### Crystals of two elements: formation energy and Debye temperature

This table covers 15 crystals of two elements. Their formation energy and Debye temperature were calculated in VASP at the r2SCAN level.

```
crystal    structure  formation energy (eV/atom)  elastic Debye temperature (K)
InAg3     Cu3Au type                     -0.0328                            197
GaN        rock salt                     -0.2129                            730
RuP2            Pnnm                     -0.6885                            669
LiCl       rock salt                     -2.0830                            435
Cu3Ag     Cu3Au type                      0.0924                            325
MoC        rock salt                      0.0984                            679
GeSn            Pmma                      0.0707                            265
TaV2     cubic Laves                     -0.1203                            246
SiGe3          P-4m2                      0.0104                            418
AlSb            Pa-3                     -0.1230                            313
AlPt           P2_13                     -1.1233                            352
SnO2           Fd-3m                     -1.6323                            437
InSb     zinc blende                     -0.2447                            204
RbF        rock salt                     -2.8920                            227
ScF3       ReO3 type                     -4.2649                            538
```

Of all entries, GaN has the highest Debye temperature, at 730 K, and InAg3 the lowest, at 197 K. No clear link between Debye temperature and formation energy appears in these data.